For 13 crystals of space group P-6m2 that contain phosphorus, elastic constant C13, transverse speed of sound and elastic constant C44 were calculated with PET-OMat-S using UPET 0.3.1. The results are given below.

| crystal | C13 (GPa) | transverse speed of sound (km/s) | C44 (GPa) |
|---|---|---|---|
| Cs2ZrPCl | 5.93 | 1.5 | 5 |
| Fe2PI | 29.05 | 1.9 | 12 |
| Co2SbP | 120.94 | 2.5 | 59 |
| Ni2AsP | 107.77 | 2.6 | 55 |
| Co2GeP | 130.28 | 2.9 | 120 |
| Cr2AsP | 61.74 | 3.0 | 118 |
| Ti2PI | 45.71 | 3.3 | 69 |
| Ti4P2IBr | 48.49 | 3.3 | 66 |
| ZnCo6P4 | 146.95 | 3.4 | 75 |
| Ta2Nb3P5 | 131.38 | 3.8 | 182 |
| LiMgCo12P8 | 135.58 | 3.9 | 95 |
| V2PSe | 113.87 | 3.9 | 159 |
| TaNb4P5 | 125.55 | 4.0 | 178 |

The largest value of transverse speed of sound is found for TaNb4P5, the smallest for Cs2ZrPCl. The two values are 4.0 km/s and 1.5 km/s. In general, where the transverse speed of sound is higher, the elastic constant C44 is higher too. The tendency does not hold for ZnCo6P4 compared with Co2GeP. Although the transverse speed of sound of ZnCo6P4 is higher (3.4 km/s against 2.9 km/s), its elastic constant C44, 75 GPa, is lower than the 120 GPa of Co2GeP.